Volume per atom, bulk modulus, formation energy and density of crystals that contain arsenic

We ran r2SCAN calculations in the unnamed plane-wave code for 15 crystals that contain arsenic, and the table gives their volume per atom, bulk modulus, formation energy and density.

```
crystal          structure  volume per atom (Å³)  bulk modulus (GPa)  formation energy (eV/atom)  density (g/cm³)
Al4As3P                 Pm                 22.28                79.3                      -0.650            3.388
AlGaAsP         I2_12_12_1                 21.57                81.4                      -0.585            3.898
Sc3GaAs4              P3m1                 24.99                59.8                      -0.986            4.188
Al3In3SbAs3P2         P31m                 25.63                66.5                      -0.446            4.501
Ga2AsP               P-4m2                 21.46                79.9                      -0.484            4.747
Ga3As2P              I-4m2                 21.88                77.3                      -0.472            4.933
MgZr2As3Cl          P4/mmm                 22.19                86.0                      -1.144            4.993
AlGa5SbAs5            P3m1                 23.75                68.5                      -0.413            5.080
GaAs           zinc blende                 22.75                72.3                      -0.461            5.279
In6Sb3AsP2            P31m                 30.80                51.2                      -0.254            5.352
Ga2InSbAs2            P3m1                 26.74                59.1                      -0.274            5.443
GaIn2As3              P3m1                 26.59                60.6                      -0.387            5.455
GaAs             rock salt                 18.89                84.0                      -0.043            6.359
FeAsI               Pmn2_1                 19.64                81.8                       0.124            7.264
TaAs2               I4/mmm                 16.63               152.8                      -0.234           11.011
```

For the density, the two ends of the table are Al4As3P at 3.388 g/cm³ and TaAs2 at 11.011 g/cm³. Crystals with a higher formation energy mostly have a higher density as well.

An exception appears with AlGaAsP (formation energy -0.585 eV/atom, density 3.898 g/cm³) and MgZr2As3Cl (formation energy -1.144 eV/atom, density 4.993 g/cm³): the crystal with the higher formation energy, AlGaAsP, has the lower density. The 4 crystals that contain aluminium have a mean density of 4.217 g/cm³. The others average 5.911 g/cm³.